The table below lists the degree of spin polarisation near the Fermi level and net spin moment per atom of 12 crystals that contain titanium, as calculated with PBEsol in GPAW. Prior to these calculations, PBE had been used to relax the crystal structures. No calculation was needed for the mean atomic mass, which was derived from the formula of each crystal.

```
crystal     structure  mean atomic mass (u)  degree of spin polarisation (%)  net moment per atom (μB)
Ti2Co5NiW2     P4/mmm                 81.68                             3.65                       0.5
TiAu             Pmma                122.42                            19.90                       0.4
Ti2CrN3         P-3m1                 31.63                            16.11                       0.4
ZrTiCoSi2       I-4m2                 50.84                            34.03                       0.2
Ba2TiRuO6       Fm-3m                 51.96                            55.55                       0.2
TiVO4            Cmmm                 27.13                            99.04                       0.2
CeTi2Ga2Sb       P4mm                 82.84                            44.09                       0.1
LaLu2TiO6        P3m1                 63.27                            97.98                       0.1
Ti2AlRuO6          R3                 31.98                            74.71                       0.1
Hf2TiSe6         Immm                 97.63                            59.98                       0.1
TiAl4W           F222                 56.61                             1.00                       0.0
LaTiFe4Si4       C2/m                 52.25                            11.35                       0.0
```

The degree of spin polarisation near the Fermi level ranged from 1.00 % for TiAl4W to 99.04 % for TiVO4. The degree of spin polarisation near the Fermi level and the mean atomic mass did not appear to be related in any clear way for these crystals.